For 7 crystals of three elements we computed the Fermi velocity and density of states at the Fermi level at the PBE level in Quantum ESPRESSO. The results are given in the following table. The crystal structures used here had been relaxed beforehand with PBEsol.

| crystal | structure | mean Fermi velocity (×10⁵ m/s) | DOS at the Fermi level (states/eV per atom) |
|---|---|---|---|
| Zn2PI | P-6m2 | 5.33 | 0.2 |
| Zn2AsI | P-6m2 | 5.83 | 0.2 |
| HfNbNi2 | P4/mmm | 3.12 | 1.1 |
| NiSiN2 | P3m1 | 2.51 | 0.6 |
| HfVNi2 | P4/mmm | 2.48 | 1.4 |
| Zn2SbI | P-6m2 | 6.87 | 0.3 |
| HfTaNi2 | P4/mmm | 3.54 | 1.0 |

Broadly speaking, the crystals whose density of states at the Fermi level is higher are the ones whose Fermi velocity is lower. One exception is Zn2SbI compared with Zn2PI: Zn2SbI has the higher density of states at the Fermi level of the two (0.3 states/eV per atom against 0.2 states/eV per atom), yet its Fermi velocity is higher (6.87 ×10⁵ m/s against 5.33 ×10⁵ m/s). We can follow one group of the periodic table in the series HfVNi2 2.48 ×10⁵ m/s, HfNbNi2 3.12 ×10⁵ m/s, HfTaNi2 3.54 ×10⁵ m/s. With each step down, the Fermi velocity rises. On average, the Fermi velocity is 6.01 ×10⁵ m/s for the 3 crystals that contain zinc and 2.91 ×10⁵ m/s for all others.